Calculated Drude plasma energy, elastic constant C11 and elastic constant C44 of crystals of two elements

Listed here are 13 crystals of two elements together with their Drude plasma energy, elastic constant C11 and elastic constant C44. The calculations used PBEsol as implemented in GPAW 26.7.0.

<table>
<tr><th>crystal</th><th>structure</th><th>Drude plasma energy (eV)</th><th>C11 (GPa)</th><th>C44 (GPa)</th></tr>
<tr><td>CrB2</td><td>P6/mmm</td><td>5.6</td><td>608</td><td>180</td></tr>
<tr><td>HfRu</td><td>CsCl type</td><td>4.4</td><td>397</td><td>86</td></tr>
<tr><td>YB2</td><td>P6/mmm</td><td>5.3</td><td>387</td><td>173</td></tr>
<tr><td>TaAl</td><td>P4/mmm</td><td>5.3</td><td>366</td><td>115</td></tr>
<tr><td>AgMo3</td><td>Cu3Au type</td><td>6.7</td><td>305</td><td>166</td></tr>
<tr><td>WGe</td><td>WC type</td><td>3.6</td><td>287</td><td>203</td></tr>
<tr><td>CuPd</td><td>CsCl type</td><td>5.9</td><td>206</td><td>105</td></tr>
<tr><td>GaNi</td><td>CsCl type</td><td>7.3</td><td>205</td><td>93</td></tr>
<tr><td>LuAu</td><td>CsCl type</td><td>5.9</td><td>155</td><td>49</td></tr>
<tr><td>ZnCu</td><td>CsCl type</td><td>9.8</td><td>144</td><td>98</td></tr>
<tr><td>LaZn</td><td>CsCl type</td><td>5.1</td><td>73</td><td>39</td></tr>
<tr><td>YMg</td><td>CsCl type</td><td>3.8</td><td>54</td><td>40</td></tr>
<tr><td>Li3Cu</td><td>Cu3Au type</td><td>6.0</td><td>35</td><td>21</td></tr>
</table>

Of all entries, ZnCu has the highest Drude plasma energy (9.8 eV) and WGe the lowest (3.6 eV). No clear trend links Drude plasma energy to elastic constant C11 in this set.